The table below lists the formation energy, effective electron mass and effective hole mass of 6 crystals that contain tellurium, calculated with MS2 in VASP.

| crystal | formation energy (eV/atom) | electron mass (mₑ) | hole mass (mₑ) |
|---|---|---|---|
| K3NaTe2O6 (P-3) | -1.6152 | 1.2 | 2.1 |
| MgMnTeSe (Pmm2) | -0.7886 | 0.5 | 0.8 |
| MgCdTeSe (Pmm2) | -0.8024 | 0.2 | 0.3 |
| MgHgTeSe (Pmm2) | -0.6408 | 0.1 | 0.2 |
| Cd4Te2SeS (P3m1) | -0.4624 | 0.1 | 0.2 |
| Cd5Te2Se2S (Imm2) | -0.4924 | 0.1 | 0.2 |

On the whole, the effective hole mass runs against the formation energy, with a higher formation energy usually accompanied by a smaller effective hole mass. Compared with MgCdTeSe, MgMnTeSe has the higher formation energy (-0.7886 eV/atom against -0.8024 eV/atom), but its effective hole mass, 0.8 mₑ, is larger than the 0.3 mₑ of MgCdTeSe.